In this table you will find 8 crystals that contain iron. I computed their maximum atomic spin moments with PBEsol, running CP2K. The geometries used here come from an earlier relaxation with r2SCAN, which is a different method. The mean atomic mass is taken from the formula, so it is not a calculated result like the rest of the table.

```
crystal    structure  mean atomic mass (u)  max. spin moment of an atom (μB)
FeB             Cmcm                    33                              2.06
Fe3B            Pnma                    45                              2.48
Fe7Ru          Fm-3m                    61                              2.73
Fe2Ni9Pt        Cmmm                    70                              3.03
CsFeS2          Immm                    63                              3.09
Sr4Fe4O11       Cmmm                    39                              3.48
Ba2NbFeO6      Fm-3m                    52                              4.13
TaFeO4        P2_1/c                    50                              4.16
```

I can make out no clear relation between mean atomic mass and maximum atomic spin moment in this table. If I average the maximum atomic spin moment over the 3 crystals that contain oxygen, I get 3.92 μB. For the rest the mean is 2.68 μB.